# Calculated mean nearest-neighbour distance and surface energy of films with (001) faces that contain copper

For this exercise we take 13 films with (001) faces that contain copper and tabulate their mean nearest-neighbour distance and surface energy, values that were calculated with PET-OMAD-S using UPET 0.3.1.

| crystal | crystal structure | film | mean nearest-neighbour distance (Å) | surface energy (J/m²) |
|---|---|---|---|---|
| CuP2(001) | P2_1/c | 6.8 Å | 2.174 | 1.36 |
| CuAsS(001) | Pnma | 8.2 Å | 2.197 | 1.04 |
| Be3Cu(001) | C2/m | 19.3 Å | 2.199 | 2.17 |
| Cu2S(001) | P4_32_12 | 13.0 Å | 2.225 | 0.59 |
| Cu(001) | fcc | 10.7 Å | 2.500 | 1.88 |
| Cu5Pt(001) | P2/m | 6.2 Å | 2.534 | 1.78 |
| TiCu2(001) | Cmcm | 6.5 Å | 2.534 | 1.70 |
| TiCu(001) | P4/nmm | 5.8 Å | 2.543 | 2.60 |
| Cu2Sb(001) | P4/nmm | 12.3 Å | 2.557 | 0.50 |
| Al2Cu(001) | C2/m | 13.5 Å | 2.573 | 0.84 |
| Cu2AuSn(001) | Cmcm | 4.4 Å | 2.607 | 0.92 |
| CuAu4(001) | C2/m | 11.7 Å | 2.655 | 1.00 |
| Hf2Cu(001) | I4/mmm | 11.0 Å | 2.763 | 2.28 |

In this set of crystals, knowing the mean nearest-neighbour distance tells us little about the surface energy. Although the mean nearest-neighbour distance of TiCu2(001) (2.534 Å) is close to that of Cu2Sb(001) (2.557 Å), the two crystals differ clearly in surface energy, with 1.70 J/m² and 0.50 J/m².